Computed density of states near the Fermi level and mean nearest-neighbour distance, crystals that contain niobium

For 13 crystals that contain niobium, the table shows density of states near the Fermi level and mean nearest-neighbour distance. These are results of PBEsol calculations run in the unnamed plane-wave code. Mean atomic mass is taken from the formula rather than calculated.

```
crystal     structure  DOS within 0.2 eV of the Fermi level (states/eV per atom)  mean atomic mass (u)  mean nearest-neighbour distance (Å)
NbSi2C3          P3m1                                                        0.5                 30.85                                 1.93
ZrTi2NbN4        P4mm                                                        0.4                 41.99                                 2.10
BaCaNb2O6      P4/mmm                                                        0.2                 45.92                                 2.17
NbVSiC            R3m                                                        0.9                 45.99                                 2.20
Sr2NbSbO6        Pmm2                                                        0.3                 48.59                                 2.04
TaNb2VC4        I-4m2                                                        0.4                 58.22                                 2.17
TiNb2Al        P4/mmm                                                        1.0                 65.17                                 2.80
TiTaNb2C2        P3m1                                                        0.7                 73.11                                 2.16
HfNbPb2O6        Pmm2                                                        0.3                 78.18                                 2.12
HfTa2Nb2C5         Cm                                                        0.3                 78.63                                 2.22
NbCoRu           Imma                                                        1.3                 84.30                                 2.55
Nb3Ru           Fm-3m                                                        0.6                 94.95                                 2.76
Nb2Au3         I4/mmm                                                        0.7                155.34                                 2.85
```

Nb2Au3 has the largest mean nearest-neighbour distance in the table, at 2.85 Å, and NbSi2C3 the smallest, at 1.93 Å. The tendency is for the mean atomic mass to be higher in crystals whose mean nearest-neighbour distance is larger. One exception: NbVSiC has a larger mean nearest-neighbour distance than HfNbPb2O6, 2.20 Å against 2.12 Å, but a lower mean atomic mass, 45.99 u against 78.18 u.